## Ionisation energy, electron affinity and band gap in a set of films that contain gallium

For 13 films that contain gallium, the ionisation energy, electron affinity and band gap were calculated with PBE using CP2K, and the results are collected in the table below. The crystal structures were relaxed beforehand with PBEsol, a different method from the one used for the values here.

| crystal | crystal structure | film | ionisation energy (eV) | electron affinity (eV) | band gap (eV) |
|---|---|---|---|---|---|
| ScGa2N3(10-10) | – | 8 Å, Sc at the surface | 3.595 | 2.14 | 1.45 |
| Ga4C3(11-20) | R-3m | 6.7 Å | 4.077 | 3.24 | 0.84 |
| GaBSb2(11-20) | R3m | 8.0 Å | 4.577 | 4.21 | 0.36 |
| GaInSbAs(11-20) | R3m | 6.5 Å | 4.646 | 4.43 | 0.21 |
| GaInAs2(11-20) | R3m | 8.3 Å | 4.818 | 3.74 | 1.08 |
| AlGa4As5(100) | I-4 | 9.0 Å | 4.870 | 4.05 | 0.82 |
| Al4GaAs5(100) | I-4 | 9.0 Å | 4.903 | 4.35 | 0.55 |
| Ga5As3P2(11-20) | R3m | 7.9 Å | 4.992 | 3.92 | 1.07 |
| GaIn3As2P2(010) | Cm | 8.3 Å | 5.149 | 3.92 | 1.23 |
| Al4GaSb2P3(11-20) | R3m | 4.1 Å | 5.629 | 3.89 | 1.74 |
| GaAlN2(11-20) | R3m | 7.8 Å | 5.640 | 3.68 | 1.96 |
| AlGaO3(001) | C2/m | 16.7 Å | 6.784 | 4.85 | 1.93 |
| GaPO4(100) | I-4 | 4.9 Å | 8.188 | 5.12 | 3.07 |

In terms of band gap, GaPO4(100) (3.07 eV) and GaInSbAs(11-20) (0.21 eV) mark the two ends of the range. The band gap and the ionisation energy broadly rise together: entries whose band gap is larger mostly have an ionisation energy that is higher too. An exception is ScGa2N3(10-10) compared with Al4GaAs5(100): although the band gap of ScGa2N3(10-10) is larger (1.45 eV against 0.55 eV), its ionisation energy is lower (3.595 eV against 4.903 eV). A mean band gap of 0.83 eV is found for the 6 crystals that contain arsenic, and one of 1.62 eV for those that do not.